The table below lists the surface energy and mean nearest-neighbour distance of 10 films with (100) faces that contain tin, calculated with CHGNet 0.3.0 in the chgnet package.

```
crystal,crystal structure,film,surface energy (J/m²),mean nearest-neighbour distance (Å)
SnPb4Te4Se(100),Imm2,4.6 Å,0.1,2.9633
Ag3Sn(100),Pmmn,7.2 Å,0.3,2.9581
CaMnSn(100),P4/nmm,4.4 Å,0.6,2.8443
Cs2SnCl6(100),Fm-3m,3.8 Å,0.1,2.7357
GeSn2C(100),Pmn2_1,3.9 Å,0.6,2.2481
HfSnO4(100),Cmmm,13.5 Å,0.8,2.0412
SnO2(100),P4_2/mnm,4.8 Å,0.9,2.0351
Sr2TiSnO6(100),I4/m,5.6 Å,0.7,2.0309
GeSnO4(100),I-4m2,7.8 Å,0.5,1.9089
SnSiO4(100),Pmn2_1,4.4 Å,1.1,1.7436
```

There is a tendency for the mean nearest-neighbour distance to be smaller where the surface energy is higher. This does not hold for HfSnO4(100) and GeSnO4(100). The surface energy of HfSnO4(100) is higher (0.8 J/m² against 0.5 J/m²), while its mean nearest-neighbour distance is larger (2.0412 Å against 1.9089 Å). A mean surface energy of 0.8 J/m² holds for the 5 crystals that contain oxygen, against 0.3 J/m² for all others.